### Band gap, effective hole mass and effective electron mass across crystals of space group I-4

This table covers 9 crystals of space group I-4. Their band gap, effective hole mass and effective electron mass were calculated in GPAW at the WC level. The structures had been relaxed beforehand with PBEsol.

```
crystal     band gap (eV)  hole mass (mₑ)  electron mass (mₑ)
In5AsP4               0.3             0.1               0.028
HfZnCu2Se4            1.0             0.6               0.511
Cd5Te4Se              0.6             0.1               0.050
Mg5Te4Se              2.3             0.4               0.168
Zn5Te4Se              1.2             0.2               0.082
GeCS4                 1.7             0.5               0.791
WMoPb2O8              2.6             1.3               1.096
SiGeS4                2.2             1.1               0.795
LiIn2AgTe4            0.8             0.2               0.098
```

- Of all entries, WMoPb2O8 has the largest effective electron mass, at 1.096 mₑ, and In5AsP4 the smallest, at 0.028 mₑ.
- Looking across the table, effective electron mass and effective hole mass mostly move together, a larger effective electron mass usually meaning a larger effective hole mass.
- Despite an effective electron mass of 0.791 mₑ, larger than the 0.511 mₑ of HfZnCu2Se4, GeCS4 has an effective hole mass of 0.5 mₑ, which is smaller than the 0.6 mₑ of HfZnCu2Se4.
- Compare GeCS4 and SiGeS4. Their effective electron masses are close, 0.791 mₑ and 0.795 mₑ, yet their effective hole masses are 0.5 mₑ and 1.1 mₑ.